### Calculated density, maximum zone-centre phonon frequency without LO shift and shear modulus of crystals that contain carbon

Using UPET with PET-OMAD-S, I obtained density, maximum zone-centre phonon frequency without LO shift and shear modulus for 10 crystals that contain carbon. These are listed in the table. The mean atomic mass is not a result of the calculations. It follows directly from the formula.

| crystal | structure | mean atomic mass (u) | density (g/cm³) | max. phonon at Γ, no LO shift (cm⁻¹) | shear modulus (GPa) |
|---|---|---|---|---|---|
| Ta2W3C2N3 | P3m1 | 97.9 | 15.6 | 708 | 213.03 |
| YTaC2 | R-3m | 73.5 | 9.5 | 666 | 162.76 |
| ZrHf4C5 | R-3m | 86.5 | 11.6 | 666 | 156.85 |
| HfSi7C8 | Pm | 29.4 | 4.4 | 885 | 118.85 |
| Zr3CN | R3c | 59.9 | 6.8 | 575 | 98.86 |
| Ru4Si3C | R3 | 62.6 | 8.4 | 572 | 90.16 |
| Ti6AlInC2 | P4/mmm | 45.3 | 5.2 | 681 | 85.80 |
| TaC | P6_3/mmc | 96.5 | 12.4 | 687 | 83.00 |
| HfV2SiC4 | P3m1 | 44.6 | 6.2 | 774 | 72.65 |
| Ge4C | C2/m | 60.5 | 5.6 | 641 | 55.49 |

Comparing the maximum zone-centre phonon frequency without LO shift with the mean atomic mass, I find no consistent pattern. The largest value of maximum zone-centre phonon frequency without LO shift in this set, 885 cm⁻¹, is that of HfSi7C8. The smallest, 572 cm⁻¹, is that of Ru4Si3C. The mean maximum zone-centre phonon frequency without LO shift is 775 cm⁻¹ for the 3 crystals that contain hafnium and 647 cm⁻¹ for those that do not. A pair with similar maximum zone-centre phonon frequency without LO shift but distinct mean atomic mass is Ti6AlInC2 (681 cm⁻¹, 45.3 u) and TaC (687 cm⁻¹, 96.5 u).